For 7 tellurium-doped crystals, the gap between filled and empty levels and substitution energy were calculated with PBEsol, using Quantum ESPRESSO 7.5, and are given in the following table.

| crystal | crystal structure | defect | gap between filled and empty levels (eV) | substitution energy (eV) |
|---|---|---|---|---|
| Ga3SbAsP | P3m1 | Te-doped, cell of 24 atoms | 0.000 | 0.2 |
| CrCuS2 | R3m | Te-doped, cell of 28 atoms | 0.104 | 1.7 |
| Cs2PdBr4 | P4/mmm | Te-doped, cell of 28 atoms | 0.141 | 2.3 |
| Mg4AsCl5 | P-62m | Te-doped, cell of 30 atoms | 0.497 | 3.1 |
| In4SbAsP2 | P-42m | Te-doped, cell of 32 atoms | 0.000 | 0.0 |
| PbBrF | P4/nmm | Te-doped, cell of 24 atoms | 0.108 | 2.8 |
| Cs2AgSbCl6 | Fm-3m | Te-doped, cell of 30 atoms | 0.000 | 2.7 |

A mean gap between filled and empty levels of 0.000 eV is found for the 3 crystals that contain antimony, and one of 0.212 eV for the rest. A larger gap between filled and empty levels goes, as a rule, with a higher substitution energy. A counterexample is provided by Te-doped CrCuS2 and Te-doped Cs2AgSbCl6. The gap between filled and empty levels is 0.104 eV for Te-doped CrCuS2 and 0.000 eV for Te-doped Cs2AgSbCl6, so that of Te-doped CrCuS2 is larger. The substitution energy is 1.7 eV for Te-doped CrCuS2 and 2.7 eV for Te-doped Cs2AgSbCl6, so that of Te-doped CrCuS2 is lower. The defects are neutral, and their energies refer to atoms exchanged with the pure elements.